The minimum direct gaps given here for 7 crystals that contain hafnium were obtained by calculation, using PBEsol0 as implemented in the unnamed code. The geometries were not relaxed with the method used for the values here, but with PBE. The mean atomic mass depends only on the formula and is listed for reference, not as a calculated result.

```
crystal           mean atomic mass (u)  minimum direct gap (eV)
HfTiGe2O8 (Cm)                      42                      5.2
Ca2ZrHfO6 (I4/m)                    45                      6.2
ZrHfGe2O8 (Cm)                      45                      6.1
HfGe2SnO8 (Cm)                      48                      4.9
HfTiO4 (P2/c)                       48                      5.6
Hf3TiO8 (P4/mmm)                    59                      3.6
Hf3SnO8 (P4/mmm)                    65                      3.7
```

The largest minimum direct gap in the table belongs to Ca2ZrHfO6, at 6.2 eV. The smallest belongs to Hf3TiO8, at 3.6 eV. Looking at the mean atomic mass and the minimum direct gap side by side, one tends to fall as the other rises. Not every pair follows the trend. Ca2ZrHfO6, whose mean atomic mass is higher than that of HfTiGe2O8 (45 u versus 42 u), has a minimum direct gap of 6.2 eV, which is larger than the 5.2 eV found for HfTiGe2O8.